Calculated volume per atom, density and band gap for crystals of space group P3m1

The values in this table were calculated, not taken from elsewhere: volume per atom, density and band gap for 11 crystals of space group P3m1, from rSCAN runs in GPAW.

```
crystal     volume per atom (Å³)  density (g/cm³)  band gap (eV)
In6SbAs2P3                28.007             5.20          0.000
In3AsP2                   26.531             5.02          0.587
CdZnS2                    22.237             4.52          1.854
InBSbP                    21.697             5.33          0.444
Ga3AsP2                   21.302             4.50          1.627
Al3AsP2                   21.258             2.84          1.687
MgZnS2                    21.020             3.04          3.041
AlGa3P4                   20.530             3.64          1.771
YAlN2                     14.149             4.22          2.279
B3AsP2                    12.302             3.81          1.265
GaBPN                     11.904             4.38          0.733
```

The band gap ranged from 0.000 eV for In6SbAs2P3 up to 3.041 eV for MgZnS2. There was a general tendency for a higher density to go with a smaller band gap. CdZnS2 and B3AsP2 did not fit this. The density of CdZnS2 was higher (4.52 g/cm³ against 3.81 g/cm³), but its band gap was larger, 1.854 eV against 1.265 eV. Taking only the 3 crystals that contain indium, I got a mean band gap of 0.344 eV. The others gave a mean of 1.782 eV. With only one element replaced by the next one down its group, the band gap showed no steady trend (B3AsP2 1.265 eV, Al3AsP2 1.687 eV, Ga3AsP2 1.627 eV, In3AsP2 0.587 eV).